Let me start with what is in the table: 6 films that contain silicon and their maximum atomic spin moment, surface energy and work function, each value from a Quantum ESPRESSO calculation with PBEsol.

| crystal | crystal structure | film | max. spin moment of an atom (μB) | surface energy (J/m²) | work function (eV) |
|---|---|---|---|---|---|
| Co5Si3Ge2(101) | P4/mmm | 10.8 Å | 0.671 | 1.52 | 4.86 |
| ZrTiCoSi2(100) | I-4m2 | 7.5 Å | 0.395 | 1.98 | 4.15 |
| VSi2(0001) | P6_222 | 10.6 Å | 0.861 | 2.43 | 4.21 |
| MnSi(001) | P2_13 | 6.7 Å | 2.572 | 2.45 | 4.39 |
| Fe3Si(110) | Fm-3m | 3.9 Å | 2.648 | 2.57 | 4.85 |
| Fe2Si(10-10) | P-3m1 | 13.5 Å | 2.557 | 2.63 | 4.70 |

- Nothing in the table has a surface energy above that of Fe2Si(10-10), 2.63 J/m², or below that of Co5Si3Ge2(101), 1.52 J/m².
- Broadly, crystals with a larger maximum atomic spin moment also have a higher surface energy, though not every pair follows this.
- Not every pair fits. With 0.671 μB, Co5Si3Ge2(101) has a larger maximum atomic spin moment than ZrTiCoSi2(100) (0.395 μB), and still its surface energy of 1.52 J/m² is lower than that of ZrTiCoSi2(100), 1.98 J/m².